The table below lists mean nearest-neighbour distance, surface energy and density of states near the Fermi level for 19 films that contain ruthenium. All values were calculated with PBEsol in VASP 6.6.1.

| crystal | crystal structure | film | mean nearest-neighbour distance (Å) | surface energy (J/m²) | DOS within 0.2 eV of the Fermi level (states/eV per atom) |
|---|---|---|---|---|---|
| RuO2(001) | rutile | 10.8 Å | 1.90 | 2.0 | 0.44 |
| HfTiRuN3(010) | Imm2 | 6.2 Å | 2.02 | 1.3 | 0.15 |
| TiRuMo2N2(100) | Imm2 | 8.3 Å | 2.04 | 2.0 | 0.58 |
| RuP(100) | Pnma | 5.5 Å | 2.30 | 2.5 | 1.09 |
| NiRuSi4(101) | P4/mmm | 12.7 Å | 2.31 | 1.2 | 0.31 |
| Ru2AsP(100) | Pmn2_1 | 9.6 Å | 2.33 | 1.6 | 0.69 |
| RuWP2(010) | Pmn2_1 | 5.8 Å | 2.39 | 2.3 | 0.53 |
| Fe2Ni3Ru(110) | P4/mmm | 5.3 Å | 2.44 | 2.7 | 1.10 |
| Al3Ni2Ru(100) | Cmmm | 8.1 Å | 2.46 | 2.1 | 0.55 |
| Al2CoRu(110) | Heusler | 6.2 Å | 2.49 | 2.5 | 1.07 |
| Al6Co2RhRu3(100) | P2/m | 6.2 Å | 2.49 | 2.6 | 0.92 |
| TiAlNiRu(110) | P4mm | 8.6 Å | 2.49 | 2.1 | 0.49 |
| Al3NiRu2(010) | Cmmm | 12.3 Å | 2.51 | 2.5 | 0.43 |
| PtRu(11-20) | WC type | 5.5 Å | 2.56 | 2.8 | 1.66 |
| TiNbAl2Ru(110) | I4mm | 4.3 Å | 2.56 | 1.9 | 0.60 |
| AlRu(110) | CsCl type | 12.7 Å | 2.57 | 2.6 | 0.92 |
| TiNbRu2(110) | Heusler | 8.7 Å | 2.60 | 2.4 | 0.72 |
| TiTa2Ru3(101) | P4/mmm | 11.6 Å | 2.60 | 2.9 | 0.80 |
| TaRu3(111) | Cu3Au type | 6.7 Å | 2.65 | 2.7 | 1.20 |

- The highest surface energy belongs to TiTa2Ru3(101), with 2.9 J/m². The lowest belongs to NiRuSi4(101), with 1.2 J/m².
- Crystals with a higher density of states near the Fermi level mostly have a higher surface energy as well. It is a tendency, not a strict rule.
- Compare Ru2AsP(100) with Al3NiRu2(010). Ru2AsP(100) has the higher density of states near the Fermi level of the two, 0.69 states/eV per atom against 0.43 states/eV per atom. Its surface energy is still lower, 1.6 J/m² against 2.5 J/m².